Calculated surface energy and density of states near the Fermi level, films with (001) faces

Runs in VASP with PBE gave the surface energy and density of states near the Fermi level of the 8 films with (001) faces listed in the table.

\begin{tabular}{lrrrr}
\hline
crystal & crystal structure & film & surface energy (J/m²) & DOS within 0.2 eV of the Fermi level (states/eV per atom) \\
\hline
YO(001) & rock salt & 7.2 Å & 0.75 & 0.4 \\
Fe2CuAuBi2(001) & P-4m2 & 22.7 Å & 0.44 & 1.0 \\
Nb(001) & bcc & 21.5 Å & 2.29 & 1.3 \\
GaHg(001) & P2\_13 & 11.4 Å & 0.05 & 0.3 \\
LaC2(001) & I4/mmm & 6.6 Å & 0.77 & 0.3 \\
Mo(001) & bcc & 7.9 Å & 3.33 & 1.4 \\
Rh(001) & fcc & 23.0 Å & 2.37 & 1.5 \\
CoNiSiGe(001) & P2\_1 & 9.2 Å & 0.98 & 0.5 \\
\hline
\end{tabular}

Crystals with a higher surface energy mostly had a higher density of states near the Fermi level as well. One case ran the other way: LaC2(001), with the higher surface energy (0.77 J/m² against 0.44 J/m² for Fe2CuAuBi2(001)), had a density of states near the Fermi level of 0.3 states/eV per atom, lower than the 1.0 states/eV per atom of Fe2CuAuBi2(001).